**Computed density and degree of spin polarisation near the Fermi level for crystals that contain boron**

Calculations with PBEsol in VASP have now been completed for 9 crystals that contain boron, and the table presents the resulting density and degree of spin polarisation near the Fermi level. The mean atomic mass is given by the composition and is therefore independent of the calculations reported here.

```
crystal           density (g/cm³)  degree of spin polarisation (%)  mean atomic mass (u)
VMnB2O6 (R-3)                 4.1                            100.0                  22.3
ScFeBC (P4mm)                 4.8                             50.0                  30.9
Fe3NiB4 (Imm2)                7.2                             54.7                  33.7
VFeB (P-62m)                  7.1                             22.6                  39.2
Mn2GaB2 (Cmmm)                7.5                             30.0                  40.2
CoNi3B2 (Fmm2)                8.4                             14.9                  42.8
MnMoB2 (I-4m2)                7.8                             24.1                  43.1
Fe3B (Cmcm)                   8.0                              3.0                  44.6
MnFeMo4B4 (P4/m)              8.7                             15.8                  53.8
```

The highest degree of spin polarisation near the Fermi level in the table belongs to VMnB2O6 (100.0 %), the lowest to Fe3B (3.0 %). A higher degree of spin polarisation near the Fermi level is, for the most part, accompanied by a lower mean atomic mass. This does not hold for Fe3NiB4 and ScFeBC. The degree of spin polarisation near the Fermi level is 54.7 % for Fe3NiB4 and 50.0 % for ScFeBC, while the mean atomic mass is 33.7 u and 30.9 u, so the mean atomic mass of Fe3NiB4 is higher.